The volume per atom and density of the 14 crystals of three elements in the following table are calculated values, obtained with PET-OMAD-S+D3(BJ) as implemented in UPET 0.3.1. The mean atomic mass is fixed by the formula of each crystal and is therefore not a calculated quantity.

```json
[
  {"crystal": "Mo2Se3S (P-6m2)", "mean atomic mass (u)": 76.8, "volume per atom (Å³)": 18.0, "density (g/cm³)": 7.1},
  {"crystal": "NaNbSe2 (P6_3/mmc)", "mean atomic mass (u)": 68.5, "volume per atom (Å³)": 19.0, "density (g/cm³)": 6.0},
  {"crystal": "SnSiO4 (I4_1/a)", "mean atomic mass (u)": 35.1, "volume per atom (Å³)": 9.6, "density (g/cm³)": 6.1},
  {"crystal": "ScAlN2 (P4/mmm)", "mean atomic mass (u)": 25.0, "volume per atom (Å³)": 9.7, "density (g/cm³)": 4.3},
  {"crystal": "As2Te2S (R3m)", "mean atomic mass (u)": 87.4, "volume per atom (Å³)": 23.0, "density (g/cm³)": 6.3},
  {"crystal": "Mg3ZnS4 (Pm-3m)", "mean atomic mass (u)": 33.3, "volume per atom (Å³)": 16.4, "density (g/cm³)": 3.4},
  {"crystal": "TiGeO4 (I-4m2)", "mean atomic mass (u)": 30.7, "volume per atom (Å³)": 10.9, "density (g/cm³)": 4.7},
  {"crystal": "LiZnAs (half-Heusler)", "mean atomic mass (u)": 49.1, "volume per atom (Å³)": 16.1, "density (g/cm³)": 5.1},
  {"crystal": "GaIn2N3 (Imm2)", "mean atomic mass (u)": 56.9, "volume per atom (Å³)": 13.8, "density (g/cm³)": 6.9},
  {"crystal": "TiBr2F2 (Cmmm)", "mean atomic mass (u)": 49.1, "volume per atom (Å³)": 23.3, "density (g/cm³)": 3.5},
  {"crystal": "Ga4As3P (Pm)", "mean atomic mass (u)": 66.8, "volume per atom (Å³)": 21.3, "density (g/cm³)": 5.2},
  {"crystal": "Zn2SeS (P3m1)", "mean atomic mass (u)": 60.4, "volume per atom (Å³)": 20.1, "density (g/cm³)": 5.0},
  {"crystal": "ZrTiO4 (P-4m2)", "mean atomic mass (u)": 33.8, "volume per atom (Å³)": 10.2, "density (g/cm³)": 5.5},
  {"crystal": "ZrTi3O8 (Cm)", "mean atomic mass (u)": 30.2, "volume per atom (Å³)": 11.8, "density (g/cm³)": 4.2}
]
```

The mean atomic mass and the volume per atom tend to rise together: where the mean atomic mass is higher, the volume per atom is mostly larger too. The tendency does not hold for every pair. Mo2Se3S has the higher mean atomic mass (76.8 u against 49.1 u for TiBr2F2), yet its volume per atom of 18.0 Å³ is smaller than that of TiBr2F2, at 23.3 Å³.

The comparison of SnSiO4 with ZrTi3O8 yields an exception too, because the mean atomic mass of SnSiO4 is higher (35.1 u against 30.2 u) and yet its volume per atom is smaller, 9.6 Å³ as opposed to 11.8 Å³ for ZrTi3O8. Although the mean atomic mass of Mg3ZnS4 (33.3 u) is almost equal to that of ZrTiO4 (33.8 u), their volumes per atom differ markedly, at 16.4 Å³ and 10.2 Å³.